# Films that contain silicon: ionisation energy, minimum direct gap and surface energy

This table holds 13 films that contain silicon. Each row gives the ionisation energy, minimum direct gap and surface energy, calculated with r2SCAN in GPAW.

```
crystal         crystal structure    film  ionisation energy (eV)  minimum direct gap (eV)  surface energy (J/m²)
AlSiP3(001)                  Pnma  12.1 Å                     5.3                      0.9                   0.74
HfSiC2(11-20)                 R3m   8.3 Å                     3.8                      1.1                   1.62
ZnSiP2(110)                 I-42d   7.6 Å                     5.8                      1.3                   0.97
BeSiAs2(110)                I-42d  11.3 Å                     5.4                      1.3                   1.00
Si2GeN4(010)               P2_1/m   7.4 Å                     6.0                      1.3                   2.73
CuSiAsS(11-20)                R3m   3.8 Å                     5.5                      1.5                   0.52
Mg2Si(111)           antifluorite  14.6 Å                     3.3                      1.5                   0.67
NbSi2BiO8(100)              I-4m2  10.2 Å                     6.6                      2.0                   0.49
SnSiO4(010)                  Cmmm   6.4 Å                     7.8                      2.4                   1.21
SiO2(0001)                 P3_221   7.3 Å                     8.8                      4.5                   2.53
Y2Si2O7(010)               P2_1/c  16.2 Å                     6.7                      4.8                   1.18
Cs2SiF6(110)                Fm-3m  12.5 Å                     8.2                      7.5                   0.19
Rb2SiF6(110)                Fm-3m   9.1 Å                     8.5                      7.6                   0.21
```

SiO2(0001) has the highest ionisation energy in the table, at 8.8 eV. Mg2Si(111) has the lowest, at 3.3 eV. As a rule, a higher ionisation energy comes with a larger minimum direct gap. The rule is a tendency, not a law. An exception is ZnSiP2(110) against Mg2Si(111). Its ionisation energy is higher (5.8 eV against 3.3 eV), yet its minimum direct gap is smaller (1.3 eV against 1.5 eV). Si2GeN4(010) and CuSiAsS(11-20) also break the trend. Si2GeN4(010) has the higher ionisation energy, 6.0 eV against 5.5 eV. Yet its minimum direct gap is smaller than that of CuSiAsS(11-20), 1.3 eV against 1.5 eV. The 4 crystals that contain oxygen have a mean ionisation energy of 7.5 eV. The others have a mean of 5.8 eV. Compare NbSi2BiO8(100) with Y2Si2O7(010). The ionisation energy is almost equal (6.6 eV and 6.7 eV). The minimum direct gap is not (2.0 eV and 4.8 eV).